This brief covers 10 crystals that contain oxygen. For each, it gives effective electron mass, volume per atom and minimum direct gap. The values come from r2SCAN calculations run in VASP 6.6.1.

```
crystal    structure  electron mass (mₑ)  volume per atom (Å³)  minimum direct gap (eV)
La2YScO6       P-3m1                0.55                 16.21                    2.476
AgNbO3         Fd-3m                0.46                 14.13                    1.892
Ba2HgB2O6       R-3m                0.41                 14.11                    2.198
La2TaNbO8         C2                2.83                 13.84                    4.454
RbKNb2O6      P4/mmm                0.41                 12.99                    1.920
BaGaBO4         Pnma                0.45                 12.47                    4.398
Ca2HgB2O6       R-3m                0.36                 12.40                    1.681
B3AsO6            C2                1.25                 10.72                    5.479
Ge3SnO8           P2                0.22                  9.87                    2.374
TiTeH2O6         R-3                1.28                  8.40                    2.971
```

No crystal here exceeds La2TaNbO8 in effective electron mass, at 2.83 mₑ. None falls below Ge3SnO8, at 0.22 mₑ. The effective electron mass and the minimum direct gap tend to rise together. Crystals with a larger effective electron mass mostly have a larger minimum direct gap. AgNbO3 goes against this trend. Its effective electron mass is larger than that of Ge3SnO8, 0.46 mₑ against 0.22 mₑ. Yet its minimum direct gap is smaller, 1.892 eV against 2.374 eV.